Volume per atom, elastic constant C11 and shear modulus across crystals of two elements

The table lists volume per atom, elastic constant C11 and shear modulus for 10 crystals of two elements. We compute every value with PET-OMat-S, running UPET.

| crystal | structure | volume per atom (Å³) | C11 (GPa) | shear modulus (GPa) |
|---|---|---|---|---|
| ZnPt | P4/mmm | 14.62 | 279.38 | 63.4 |
| ScCr2 | P6_3/mmc | 14.86 | 187.02 | 30.2 |
| PtRu5 | P-6m2 | 14.09 | 498.17 | 140.6 |
| Ta2Ga3 | P4/m | 16.50 | 216.19 | 60.2 |
| Ti3Cu | Pm-3n | 15.55 | 226.09 | 61.5 |
| ZnRh | CsCl type | 13.81 | 221.28 | 68.6 |
| Cu3Rh | R-3m | 12.57 | 280.36 | 65.9 |
| Ni5Te8 | P-3m1 | 21.58 | 116.24 | 28.7 |
| CoMo2 | I4/mcm | 13.99 | 351.65 | 92.6 |
| HfO2 | P4_2/nmc | 11.25 | 366.80 | 55.3 |

- If we scan the elastic constant C11 column, PtRu5 comes out on top and Ni5Te8 ends up at the bottom.
- Elastic constant C11 and volume per atom tend to pull in opposite directions here: a higher elastic constant C11 usually comes with a smaller volume per atom.
- Take PtRu5 and Cu3Rh. The elastic constant C11 of PtRu5 is higher, 498.17 GPa against 280.36 GPa, but its volume per atom, 14.09 Å³, is larger than that of Cu3Rh, 12.57 Å³.